We calculated the formation energies of 14 crystals of three elements with PBEsol. The calculations were run in ABINIT. The results are in the table. The column with the mean atomic mass needs no calculation. The formula is enough to find it.

```
crystal    structure  mean atomic mass (u)  formation energy (eV/atom)
Si12GeC3          Pm                 27.86                        0.25
Si6GeC            Pm                 31.64                        0.17
SiGe2C3         P3m1                 34.90                        0.16
Ga3InSb4       P-4m2                101.38                       -0.10
TiAl10W         P312                 41.79                       -0.17
Hg4Se3S           Pm                133.92                       -0.19
Ga3As2N       Cmc2_1                 62.17                       -0.30
Ga4Te3Se3         C2                 89.86                       -0.36
GaCuSe2        I-42d                 72.80                       -0.45
SiC2O6            C2                 16.46                       -1.56
MgZnO2          P3m1                 30.42                       -2.07
NbW3O8          Cmmm                 64.37                       -2.14
Ga2Si2O7        C2/c                 27.96                       -2.41
LiNbO3           R-3                 29.57                       -2.61
```

Si12GeC3 has the highest formation energy in the table, at 0.25 eV/atom. LiNbO3 has the lowest formation energy, at -2.61 eV/atom. We see no clear link between the formation energy and the mean atomic mass here. Of the crystals in the table, 5 contain oxygen. On average, their formation energy is -2.16 eV/atom. For the remaining ones it is -0.11 eV/atom.